Using PBE in GPAW, mean nearest-neighbour distance and density were calculated for 19 crystals that contain arsenic, and the table gives the results. The column of mean atomic mass follows from the formula alone.

```
crystal,structure,mean nearest-neighbour distance (Å),density (g/cm³),mean atomic mass (u)
SrMnFeAsO6,R3,1.9509,5.0,36.9
GaBSbAs,Pmm2,2.3098,5.5,69.3
Al7Sb2As2P3,P1,2.4496,3.3,48.2
NiAs,NiAs type,2.4555,7.6,66.8
OsAs2,Pnnm,2.4661,10.8,113.4
Mg2ZnAs2,I4/mmm,2.4972,3.7,52.8
RbZn2AsS,I-4m2,2.5149,3.9,64.6
Al3SbAs2,Cmc2_1,2.5205,3.8,58.8
Ga4BiAs3,Pmm2,2.5362,5.7,89.1
TaNbAsP,Imm2,2.5637,9.4,94.9
MoAs,NiAs type,2.5651,8.7,85.4
KMg2AsS,I-4m2,2.5859,2.2,38.9
Ga4Sb3As,P-4m2,2.6300,5.2,89.9
Mn4Sb3As,P-6m2,2.6711,7.1,82.5
As2Te3,C2/m,2.7393,5.8,106.5
LiCdAs,half-Heusler,2.7407,5.1,64.8
BaPtAs,P2_13,2.7592,8.5,135.8
Y4SbAsS3,P-6m2,2.7887,4.6,72.1
K6AsP,P-6m2,3.3484,1.9,42.6
```

A tendency is clear: where the mean atomic mass is higher, the density is mostly higher too. Against the trend, the density of Ga4Sb3As (5.2 g/cm³) is lower than that of NiAs (7.6 g/cm³), even though the mean atomic mass of Ga4Sb3As is higher, 89.9 u against 66.8 u. Density equals mean atomic mass divided by volume per atom. The atoms of Ga4Sb3As are heavier, but each takes up 28.4 Å³ against 14.5 Å³ in NiAs, which makes Ga4Sb3As the less dense of the two. Of the crystals in the table, OsAs2 has the highest density, 10.8 g/cm³, and K6AsP the lowest density, 1.9 g/cm³. For the 3 crystals that contain sulfur, the mean density comes to 3.6 g/cm³. The other crystals give a mean of 6.1 g/cm³. Keep in mind that volumes from PBE are usually slightly too large, so the densities are slightly too low.